**The maximum atomic spin moments of crystals that contain oxygen**

For 17 crystals that contain oxygen, the maximum atomic spin moments were calculated with MS2 using VASP, and the results are collected in the table below. The crystal structures used in these calculations had previously been relaxed with PBE. The mean atomic mass requires no calculation. It is obtained from the formula of each crystal.

| crystal | structure | max. spin moment of an atom (μB) | mean atomic mass (u) |
|---|---|---|---|
| CrInFeO4 | R3m | 3.775 | 41.0 |
| CeTaPb2O6 | R3 | 0.897 | 83.1 |
| MgCoO2 | Pmmm | 2.542 | 28.8 |
| Cr3GeO8 | Pmmm | 2.232 | 29.7 |
| Cr3SnO8 | Pmmm | 2.271 | 33.6 |
| MnH4BrClO2 | Cm | 4.539 | 22.9 |
| TiFe2RuO6 | R3 | 2.214 | 35.7 |
| LuCrFeO4 | R3m | 3.791 | 49.5 |
| TiVO4 | I-4m2 | 1.058 | 27.1 |
| Sr2RuSnO6 | I4/m | 1.480 | 49.1 |
| Ti2NbVO8 | C222 | 1.736 | 30.6 |
| CdCoO2 | Pmmm | 2.609 | 50.8 |
| Cr3SiO8 | Pmmm | 2.223 | 26.0 |
| Na4IrRuO6 | C2 | 1.520 | 40.1 |
| Sr2ZrRuO6 | I4/m | 1.418 | 46.4 |
| SrMnFeAsO6 | R3 | 2.547 | 36.9 |
| VO2 | I4_1/amd | 1.100 | 27.6 |

- Among these crystals, the maximum atomic spin moment is largest for MnH4BrClO2 (4.539 μB) and smallest for CeTaPb2O6 (0.897 μB).
- There is no evident relation in this table between the mean atomic mass of a crystal and its maximum atomic spin moment.
- The 3 crystals that contain vanadium have a mean maximum atomic spin moment of 1.298 μB, against 2.433 μB for the remaining crystals.
- Although the mean atomic mass of LuCrFeO4 (49.5 u) is close to that of Sr2RuSnO6 (49.1 u), the two differ markedly in maximum atomic spin moment, with 3.791 μB and 1.480 μB.
- As one element is replaced by its heavier group neighbours (Cr3SiO8 2.223 μB, Cr3GeO8 2.232 μB, Cr3SnO8 2.271 μB), the maximum atomic spin moment grows steadily.